## Computed minimum direct gap and mean nearest-neighbour distance of crystals that contain chlorine

Below you will find minimum direct gap and mean nearest-neighbour distance of 7 crystals that contain chlorine. The numbers come from HSE06+D3(BJ) calculations run in the unnamed plane-wave code. The mean atomic mass in the table is not a calculated result. It follows directly from the formula.

```
crystal       structure  minimum direct gap (eV)  mean atomic mass (u)  mean nearest-neighbour distance (Å)
La2SeCl2F2         R-3m                     3.67                  66.5                                 2.67
C4S3Cl4             P-1                     3.17                  26.0                                 1.65
HgH4C3NCl2          P-1                     4.18                  29.6                                 1.47
As2H2C9S2Cl2        P-1                     1.61                  23.2                                 1.45
C8NCl4              P-1                     1.87                  19.4                                 1.45
H5C9SClO            P-1                     2.05                  11.6                                 1.26
H5C9Cl              P-1                     1.80                   9.9                                 1.21
```

La2SeCl2F2 comes out on top for mean nearest-neighbour distance with 2.67 Å, while H5C9Cl sits at the bottom with 1.21 Å. Sorting by mean nearest-neighbour distance mostly sorts by mean atomic mass as well: crystals with a larger mean nearest-neighbour distance generally show a higher mean atomic mass. C4S3Cl4 and HgH4C3NCl2 are a case where it does not hold. C4S3Cl4 has 1.65 Å for mean nearest-neighbour distance and HgH4C3NCl2 has 1.47 Å, yet the mean atomic mass of C4S3Cl4 is lower, at 26.0 u against 29.6 u.

These results say nothing about whether each crystal can be made. A few of them exist only on paper.